We calculated bulk modulus, lattice parameter c and Young's modulus for 6 crystals of space group P31m with EAM in LAMMPS, and the results are collected in the table below. Keep in mind that the mean atomic mass is taken from the formula rather than calculated.

| crystal | bulk modulus (GPa) | mean atomic mass (u) | c (Å) | Young's modulus (GPa) |
|---|---|---|---|---|
| Fe2Co3Ni3Pd | 156.58 | 63.44 | 6.227 | 148.2 |
| FeCo3Ni3Pd2 | 157.85 | 69.06 | 6.286 | 147.4 |
| Fe3Co3Ni2Pd | 150.54 | 63.13 | 6.241 | 131.8 |
| FeCo3Ni3Pd5 | 158.93 | 78.40 | 8.556 | 130.8 |
| Fe3Co3NiPd2 | 153.65 | 68.43 | 6.311 | 129.6 |
| FeCoNiPd | 151.85 | 69.97 | 8.454 | 124.4 |

Fe2Co3Ni3Pd comes out on top for Young's modulus with 148.2 GPa, while FeCoNiPd sits at the bottom with 124.4 GPa. Sorting by lattice parameter c mostly sorts by Young's modulus in reverse: crystals with a larger lattice parameter c generally show a lower Young's modulus. Compare FeCo3Ni3Pd2 with Fe3Co3Ni2Pd: FeCo3Ni3Pd2 has the larger lattice parameter c, 6.286 Å against 6.241 Å, and still its Young's modulus is higher, 147.4 GPa against 131.8 GPa.